Listed are 12 point defects in crystals that contain tantalum together with their change in volume per atom, density of states near the Fermi level and distance to the site's neighbours. The numbers come from calculations with PBEsol, run in Quantum ESPRESSO.

\begin{tabular}{lrrrrr}
\hline
crystal & crystal structure & defect & change in volume (\%) & DOS within 0.4 eV of the Fermi level (states/eV per atom) & mean distance to neighbours (Å) \\
\hline
TaVC2 & I4\_1/amd & Mn-doped, cell of 32 atoms & -1.644 & 0.514 & 2.0908 \\
TaNb3C2N2 & Pmm2 & 12.5\% O & 0.030 & 0.486 & 2.2595 \\
Ta3Nb2C5 & R-3m & 25\% Hf & 0.979 & 0.307 & 2.2729 \\
Hf2Ta2NbC5 & R-3m & 20\% B & 1.697 & 0.279 & 2.2731 \\
TaNbCN & P3m1 & 25\% F & 1.639 & 0.386 & 2.3163 \\
TaNbC & Cm & 11.1\% P & 3.318 & 0.405 & 2.3512 \\
TaVN2 & P-6 & 16.7\% Sb & 3.299 & 0.260 & 2.3613 \\
TaWMoN3 & P3m1 & Bi-doped, cell of 24 atoms & 4.235 & 0.468 & 2.4581 \\
TaCo2Ir & P4/mmm & 25\% Ti & -1.148 & 0.887 & 2.5932 \\
TiTa3NbC5 & R3m & 16.7\% Pb & 5.406 & 0.275 & 2.6494 \\
TaW & Cmmm & 12.5\% Fe & -1.830 & 0.648 & 2.7411 \\
TaRuWMo & F-43m & Pt-doped, cell of 32 atoms & 0.421 & 0.785 & 2.7677 \\
\hline
\end{tabular}

Of all entries, TaCo2Ir with 25% Ti has the highest density of states near the Fermi level (0.887 states/eV per atom) and TaVN2 with 16.7% Sb has the lowest density of states near the Fermi level (0.260 states/eV per atom). There is a general tendency for a larger change in volume per atom to go with a lower density of states near the Fermi level. Do not expect it to hold for every pair. The trend does not hold for Bi-doped TaWMoN3 compared with Ta3Nb2C5 with 25% Hf. Although Bi-doped TaWMoN3 has the larger change in volume per atom, 4.235 % against 0.979 %, its density of states near the Fermi level of 0.468 states/eV per atom is higher than the 0.307 states/eV per atom of Ta3Nb2C5 with 25% Hf. Averaged over the 6 crystals that contain niobium, the density of states near the Fermi level is 0.356 states/eV per atom, compared with 0.594 states/eV per atom for the rest.